## Table of mean nearest-neighbour distance, shear modulus, elastic constant C11 and transverse speed of sound for crystals of two elements

The table lists the mean nearest-neighbour distance, shear modulus, elastic constant C11 and transverse speed of sound of 6 crystals of two elements. All values come from calculations with RPBE+D3 in VASP.

| crystal | mean nearest-neighbour distance (Å) | shear modulus (GPa) | C11 (GPa) | transverse speed of sound (km/s) |
|---|---|---|---|---|
| InN | 2.19 | 46 | 146.7 | 2.646 |
| InP | 2.57 | 30 | 84.0 | 2.545 |
| GaSb | 2.68 | 30 | 74.8 | 2.344 |
| InAs | 2.67 | 23 | 68.3 | 2.074 |
| InSb | 2.86 | 18 | 54.2 | 1.841 |
| GaBi | 2.78 | 20 | 55.6 | 1.697 |

Of all entries, InN has the highest transverse speed of sound (2.646 km/s) and GaBi the lowest transverse speed of sound (1.697 km/s). The table shows a tendency for the elastic constant C11 to be higher when the transverse speed of sound is higher. Against the trend, the elastic constant C11 of InSb is lower than that of GaBi, 54.2 GPa against 55.6 GPa, although its transverse speed of sound is higher, 1.841 km/s against 1.697 km/s.